Values for density of states near the Fermi level, change in volume per atom, distance to the site's neighbours and substitution energy of 11 gallium-doped crystals come from r2SCAN+SOC calculations run in the unnamed code.

```
crystal  crystal structure                      defect  DOS within 0.4 eV of the Fermi level (states/eV per atom)  change in volume (%)  mean distance to neighbours (Å)  substitution energy (eV)
Ti2InN            P6_3/mmc  Ga-doped, cell of 32 atoms                                                       0.49                -1.216                             2.99                    -0.310
InMo6As               Pm-3  Ga-doped, cell of 32 atoms                                                       0.50                -1.160                             2.75                    -1.464
InRh             CsCl type  Ga-doped, cell of 32 atoms                                                       0.48                -1.034                             2.69                    -0.109
TaC              rock salt  Ga-doped, cell of 54 atoms                                                       0.27                -0.197                             2.21                     3.578
TiTaAl2             P4/mmm  Ga-doped, cell of 32 atoms                                                       0.55                -0.193                             2.84                     0.017
MnAl12                Im-3  Ga-doped, cell of 26 atoms                                                       0.29                -0.032                             2.77                     0.096
SrCuO2              P4/mmm  Ga-doped, cell of 32 atoms                                                       0.15                 0.788                             1.92                    -1.757
CaCuO2              P4/mmm  Ga-doped, cell of 32 atoms                                                       0.15                 0.868                             1.89                    -1.658
CoSi2             fluorite  Ga-doped, cell of 24 atoms                                                       0.37                 1.121                             2.36                     0.772
W2B                 I4/mcm  Ga-doped, cell of 24 atoms                                                       0.50                 3.009                             2.48                     2.349
YB4                 P4/mbm  Ga-doped, cell of 40 atoms                                                       0.12                 4.107                             1.97                     4.804
```

Crystals with a larger distance to the site's neighbours mostly have a higher density of states near the Fermi level too. One exception is Ga-doped MnAl12. Its distance to the site's neighbours is larger than that of Ga-doped W2B (2.77 Å vs 2.48 Å), but its density of states near the Fermi level is lower (0.29 states/eV per atom vs 0.50 states/eV per atom). The largest distance to the site's neighbours belongs to Ga-doped Ti2InN (2.99 Å) and the smallest to Ga-doped CaCuO2 (1.89 Å).

All defects are in the neutral state, with energies referenced to the pure elements as the source and sink of atoms.